The table lists the density of states near the Fermi level, maximum atomic spin moment and degree of spin polarisation near the Fermi level of 10 crystals of space group P2/m, as calculated with WC in SIESTA 5.4.2. The geometries used here were obtained from an earlier relaxation with PBEsol.

| crystal | DOS within 0.2 eV of the Fermi level (states/eV per atom) | max. spin moment of an atom (μB) | degree of spin polarisation (%) |
|---|---|---|---|
| Co2AgPd | 1.171 | 1.808 | 74.3 |
| MnCrB8 | 0.216 | 0.537 | 33.2 |
| CoCu | 0.856 | 1.569 | 60.4 |
| MnFeB8 | 0.196 | 0.557 | 8.6 |
| Fe5CoNi4 | 0.745 | 2.618 | 42.7 |
| MnMoB8 | 0.146 | 0.642 | 17.9 |
| ZrTiCr2N4 | 0.245 | 2.306 | 67.7 |
| TiCr2MoN4 | 0.494 | 2.373 | 25.0 |
| HfTiCr2N4 | 0.241 | 2.310 | 69.8 |
| MnWB8 | 0.147 | 0.627 | 16.3 |

The highest density of states near the Fermi level in the table is found for Co2AgPd (1.171 states/eV per atom), the lowest for MnMoB8 (0.146 states/eV per atom). Where the density of states near the Fermi level is higher, the degree of spin polarisation near the Fermi level is usually higher too. One exception is given by Fe5CoNi4 and HfTiCr2N4, with values of density of states near the Fermi level of 0.745 states/eV per atom and 0.241 states/eV per atom and values of degree of spin polarisation near the Fermi level of 42.7 % and 69.8 %. Here the crystal with the higher density of states near the Fermi level, Fe5CoNi4, has the lower degree of spin polarisation near the Fermi level. Averaged over the 3 crystals that contain cobalt, the density of states near the Fermi level is 0.924 states/eV per atom. The remaining crystals average 0.241 states/eV per atom.